Films that contain chlorine: calculated ionisation energy, minimum direct gap and mean nearest-neighbour distance

The following table gives the ionisation energy, minimum direct gap and mean nearest-neighbour distance for 11 films that contain chlorine. These values come from PBE calculations carried out in the unnamed code.

| crystal | crystal structure | film | ionisation energy (eV) | minimum direct gap (eV) | mean nearest-neighbour distance (Å) |
|---|---|---|---|---|---|
| PbSbClO2(100) | Cmcm | 8.5 Å | 5.8 | 1.4 | 2.330 |
| Cd3Cl2F4(111) | – | 10 Å, Cl at the surface | 8.2 | 2.9 | 2.431 |
| LaClO(100) | P4/nmm | 8.3 Å | 5.9 | 4.4 | 2.549 |
| Na3ScCl6(010) | P2_1/c | 14.4 Å | 7.1 | 3.4 | 2.558 |
| CsKPtBr3Cl3(11-20) | R3m | 3.7 Å | 6.5 | 2.0 | 2.618 |
| Tl2SnCl6(111) | Fm-3m | 5.9 Å | 7.4 | 2.8 | 2.645 |
| Na4MgTe2Cl2(100) | I4/mmm | 11.8 Å | 4.3 | 1.9 | 2.764 |
| Sr3Ca2PbCl12(11-20) | – | 8 Å, Ca at the surface | 6.1 | 4.0 | 2.899 |
| K3Na2Cl5(110) | – | 11 Å, Na at the surface | 6.3 | 3.9 | 2.953 |
| KCl(110) | – | 11 Å, K at the surface | 5.8 | 4.3 | 3.110 |
| RbKCl2(110) | P4/mmm | 19.7 Å | 6.1 | 4.8 | 3.235 |

No systematic trend connects the mean nearest-neighbour distance with the ionisation energy in the table. Values of the ionisation energy lie between 4.3 eV, for Na4MgTe2Cl2(100), and 8.2 eV, for Cd3Cl2F4(111).